## Calculated gap between filled and empty levels, maximum shift of a host atom and outward shift of the neighbours of point defects in crystals that contain magnesium

The table lists the gap between filled and empty levels, maximum shift of a host atom and outward shift of the neighbours of 13 point defects in crystals that contain magnesium, all calculated with PBEsol in the unnamed plane-wave code.

<table>
<tr><th>crystal</th><th>crystal structure</th><th>defect</th><th>gap between filled and empty levels (eV)</th><th>max. shift of a host atom (Å)</th><th>mean outward shift of neighbours (Å)</th></tr>
<tr><td>MgZn6Te7</td><td>R3m</td><td>Te-on-Zn antisite (site 6 of 6), cell of 42 atoms</td><td>0.672</td><td>0.47</td><td>0.304</td></tr>
<tr><td>Mg3BN3</td><td>P4/mmm</td><td>B vacancy, cell of 55 atoms</td><td>0.000</td><td>0.29</td><td>0.286</td></tr>
<tr><td>MgZnTe2</td><td>R3m</td><td>Te-on-Zn antisite (site 2 of 2), cell of 32 atoms</td><td>0.425</td><td>0.39</td><td>0.260</td></tr>
<tr><td>CaMgZn4As4</td><td>P2/m</td><td>As-on-Zn antisite (4-fold site), cell of 30 atoms</td><td>0.000</td><td>0.25</td><td>0.129</td></tr>
<tr><td>MgAlGaSe4</td><td>I-4</td><td>Se-on-Mg antisite, cell of 35 atoms</td><td>1.259</td><td>0.28</td><td>0.117</td></tr>
<tr><td>Mg2Zn3S5</td><td>R3m</td><td>Mg-on-Zn antisite (site 3 of 3), cell of 30 atoms</td><td>2.439</td><td>0.09</td><td>0.090</td></tr>
<tr><td>MgMnCr4Se8</td><td>F-43m</td><td>Cr vacancy, cell of 27 atoms</td><td>0.000</td><td>0.14</td><td>0.074</td></tr>
<tr><td>MgSiO3</td><td>R3c</td><td>Si-on-Mg antisite, cell of 40 atoms</td><td>2.338</td><td>0.19</td><td>0.053</td></tr>
<tr><td>MgZn5Cd2O8</td><td>P3m1</td><td>Mg-on-Zn antisite (site 5 of 5), cell of 48 atoms</td><td>0.000</td><td>0.01</td><td>0.000</td></tr>
<tr><td>Mg5ZnO6</td><td>Amm2</td><td>O vacancy (site 5 of 6), cell of 47 atoms</td><td>1.890</td><td>0.29</td><td>-0.019</td></tr>
<tr><td>Mg2ZnO3</td><td>P2_1/m</td><td>O vacancy (next to 5 Mg and 1 Zn), cell of 23 atoms</td><td>1.954</td><td>0.49</td><td>-0.019</td></tr>
<tr><td>MgZr2PbS6</td><td>Pmm2</td><td>Zr vacancy, cell of 29 atoms</td><td>1.200</td><td>1.83</td><td>-0.019</td></tr>
<tr><td>Mg2AlInP2O10</td><td>P2_1</td><td>O vacancy (site 5 of 10), cell of 31 atoms</td><td>3.446</td><td>0.26</td><td>-0.232</td></tr>
</table>

The gap between filled and empty levels and the maximum shift of a host atom appeared unrelated across the table. No crystal in the table had a maximum shift of a host atom above that of the Zr vacancy in MgZr2PbS6, which was 1.83 Å, or below that of the Mg-on-Zn antisite in MgZn5Cd2O8, which was 0.01 Å.